### Calculated distance to the site's neighbours and change in volume per atom for chlorine-doped crystals

For 13 chlorine-doped crystals, the distance to the site's neighbours and change in volume per atom were calculated with SevenNet-0, using SevenNet 0.13.0. The results are given in the following table.

| crystal | crystal structure | defect | mean distance to neighbours (Å) | change in volume (%) |
|---|---|---|---|---|
| Th3YP8 | Pm | Cl-doped, cell of 24 atoms | 3.1655 | 2.31 |
| Pb4SeS3 | I4/mmm | Cl-doped, cell of 32 atoms | 3.1450 | 0.73 |
| ZnCd2TeSeS | Pmm2 | Cl-doped, cell of 24 atoms | 2.8642 | 2.59 |
| ZrSe2 | Pca2_1 | Cl-doped, cell of 24 atoms | 2.8440 | 0.49 |
| TaNbO5 | Pmc2_1 | Cl-doped, cell of 28 atoms | 2.6417 | 4.95 |
| Zn5Se2S3 | R3m | Cl-doped, cell of 30 atoms | 2.6000 | 1.25 |
| ZnS | zinc blende | Cl-doped, cell of 32 atoms | 2.5450 | 0.66 |
| PtS | P4_2/mmc | Cl-doped, −0.75% biaxial strain in the (001) plane, cell of 32 atoms | 2.5408 | 0.70 |
| Ag2O | Pn-3m | Cl-doped, cell of 24 atoms | 2.5350 | 5.91 |
| Ba2ScTaO6 | Amm2 | Cl-doped, cell of 30 atoms | 2.5022 | 3.10 |
| TaAlO4 | C2/m | Cl-doped, cell of 36 atoms | 2.4998 | 2.76 |
| CaCo4O8 | R-3m | Cl-doped, cell of 26 atoms | 2.4084 | 4.00 |
| TiO2 | Fd-3m | Cl-doped, cell of 24 atoms | 2.3765 | −10.02 |

A plot of the change in volume per atom against the distance to the site's neighbours for these crystals would show no clear trend. Among these crystals the change in volume per atom is largest for Cl-doped Ag2O (5.91 %) and smallest for Cl-doped TiO2 (−10.02 %).